Using SIESTA at the PBE+D3 level, I obtained the Poisson's ratio, density and volume per atom for 12 crystals that contain indium, as tabulated below.

```json
[
  {"crystal": "AlGa2InO6 (R3)", "Poisson's ratio": 0.2928, "density (g/cm³)": 6.0, "volume per atom (Å³)": 10.38},
  {"crystal": "AlInAs2 (P-4m2)", "Poisson's ratio": 0.2795, "density (g/cm³)": 4.6, "volume per atom (Å³)": 26.18},
  {"crystal": "AlIn2N3 (I-4m2)", "Poisson's ratio": 0.3085, "density (g/cm³)": 5.9, "volume per atom (Å³)": 14.01},
  {"crystal": "InAs (zinc blende)", "Poisson's ratio": 0.2873, "density (g/cm³)": 5.4, "volume per atom (Å³)": 29.44},
  {"crystal": "InP (zinc blende)", "Poisson's ratio": 0.2842, "density (g/cm³)": 4.6, "volume per atom (Å³)": 26.22},
  {"crystal": "GaInP2 (P-4m2)", "Poisson's ratio": 0.2650, "density (g/cm³)": 4.4, "volume per atom (Å³)": 23.52},
  {"crystal": "In2Ag3BiO6 (C2/m)", "Poisson's ratio": 0.4042, "density (g/cm³)": 7.2, "volume per atom (Å³)": 16.45},
  {"crystal": "InSb (zinc blende)", "Poisson's ratio": 0.2900, "density (g/cm³)": 5.5, "volume per atom (Å³)": 36.01},
  {"crystal": "AlIn2Sb3 (I-4m2)", "Poisson's ratio": 0.2806, "density (g/cm³)": 5.1, "volume per atom (Å³)": 33.83},
  {"crystal": "InAgI4 (P2/m)", "Poisson's ratio": 0.2847, "density (g/cm³)": 5.6, "volume per atom (Å³)": 36.19},
  {"crystal": "InN (wurtzite)", "Poisson's ratio": 0.3163, "density (g/cm³)": 6.6, "volume per atom (Å³)": 16.19},
  {"crystal": "LiInTe2 (I-42d)", "Poisson's ratio": 0.3195, "density (g/cm³)": 4.8, "volume per atom (Å³)": 32.89}
]
```

I find the highest Poisson's ratio for In2Ag3BiO6 and the lowest for GaInP2, at 0.4042 and 0.2650 respectively. A higher density mostly goes along with a higher Poisson's ratio in this set. An exception: InAgI4 has a higher density than LiInTe2 (5.6 g/cm³ against 4.8 g/cm³), yet its Poisson's ratio of 0.2847 is lower than the 0.3195 of LiInTe2.